For 12 crystals of space group I4_1/amd that contain oxygen we calculated the density and volume per atom with PET-OMat-S+D3(BJ), using UPET 0.3.1, and collected the results in the table below. The mean atomic mass is included for reference. It follows from the formula and involves no calculation of the crystal.

| crystal | density (g/cm³) | volume per atom (Å³) | mean atomic mass (u) |
|---|---|---|---|
| SiO2 | 3.840 | 8.66 | 20 |
| GeO2 | 5.437 | 10.65 | 35 |
| SnSiO4 | 5.395 | 10.81 | 35 |
| LuPO4 | 6.582 | 11.35 | 45 |
| TiO2 | 3.846 | 11.49 | 27 |
| TbVO4 | 5.549 | 13.66 | 46 |
| SnO2 | 5.972 | 13.97 | 50 |
| HfO2 | 8.337 | 13.98 | 70 |
| ZrO2 | 4.741 | 14.39 | 41 |
| BiVO4 | 6.155 | 14.56 | 54 |
| LaAsO4 | 5.103 | 15.07 | 46 |
| LaVO4 | 4.591 | 15.30 | 42 |

HfO2 has the highest density in the table, at 8.337 g/cm³. The lowest density belongs to SiO2, at 3.840 g/cm³. Across the table, a higher mean atomic mass tends to go with a higher density. Compare LaVO4 with GeO2. Although LaVO4 has the higher mean atomic mass (42 u, against 35 u), its density of 4.591 g/cm³ is lower than the 5.437 g/cm³ of GeO2. LaVO4 has the heavier atoms, yet it is less dense than GeO2. The reason is that its atoms take up more room: 15.30 Å³ per atom against 10.65 Å³.